# Density of states near the Fermi level, volume per atom and density for a set of crystals that contain beryllium

The density of states near the Fermi level, volume per atom and density in this table were calculated for 13 crystals that contain beryllium with PBE. The calculations were run in GPAW.

```
crystal	structure	DOS within 0.2 eV of the Fermi level (states/eV per atom)	volume per atom (Å³)	density (g/cm³)
Be2Ge	antifluorite	0.09	13.07	3.84
BeSiN2	P-6m2	0.11	9.75	2.77
BePbAs2	R3m	0.12	24.12	6.30
ZnBe4Cu	F-43m	0.15	9.50	4.81
Be2Cu	cubic Laves	0.16	9.10	4.96
Be2B	antifluorite	0.25	8.01	1.99
ZrBe5	P6/mmm	0.25	10.43	3.62
ScBe5	P6/mmm	0.26	10.45	2.38
Be3InBi2P	P-6m2	0.36	22.18	6.32
BeCo2Si	Heusler	0.42	9.70	6.63
BePd	CsCl type	0.42	11.37	8.43
BePt2Si	Heusler	0.45	13.13	13.51
TaBe2	cubic Laves	0.62	11.60	9.49
```

Taken as a whole, the table shows a tendency for the density of states near the Fermi level to be higher in crystals whose density is higher. Not every pair follows the pattern. For BePbAs2 and ScBe5, the densities are 6.30 g/cm³ and 2.38 g/cm³, so BePbAs2 has the higher density, yet the densities of states near the Fermi level are 0.12 states/eV per atom and 0.26 states/eV per atom, and the density of states near the Fermi level of BePbAs2 is the lower one. With densities of 6.30 g/cm³ and 6.32 g/cm³, BePbAs2 and Be3InBi2P are almost alike in this respect, yet their densities of states near the Fermi level of 0.12 states/eV per atom and 0.36 states/eV per atom are clearly apart.